The surface energy and band gap of films with (010) faces that contain tellurium

For 13 films with (010) faces that contain tellurium, the table gives the surface energy and band gap. These are calculated values, obtained with PBEsol in VASP 6.6.1.

```
crystal             crystal structure    film  surface energy (J/m²)  band gap (eV)
Ta2GeTe(010)                     Imm2   5.4 Å                  1.951          0.000
ZrInAgTe3(010)                 P2_1/m   8.2 Å                  0.436          0.684
InTe(010)                        C2/m   4.5 Å                  0.146          0.755
GeSnTe2(010)                       Cm   4.3 Å                  0.269          0.468
Ge2SnTe3(010)                      Cm   8.5 Å                  0.300          0.491
Zn5TeSe2S2(010)                  Imm2   8.0 Å                  0.390          1.529
GeSnSb2Te5(010)                    Cm   9.2 Å                  0.280          0.000
Ge4Te2SeS(010)                     Cm  10.0 Å                  0.345          0.590
ZnHg3Te2Se2(010)                   Cm   8.7 Å                  0.180          0.757
GeSnSb2Te3Se2(010)                 Cm   8.9 Å                  0.268          0.000
Bi2Sb2Te5S(010)                    Cm   8.5 Å                  0.341          0.771
Ge3Sn2Te3Se2(010)                  Cm   8.3 Å                  0.255          0.512
RuTeSe(010)                    Pmn2_1   6.2 Å                  1.179          0.000
```

In this table, Ta2GeTe(010) has the highest surface energy, at 1.951 J/m², and InTe(010) the lowest, at 0.146 J/m². In this table there is no clear relation between the surface energy and the band gap.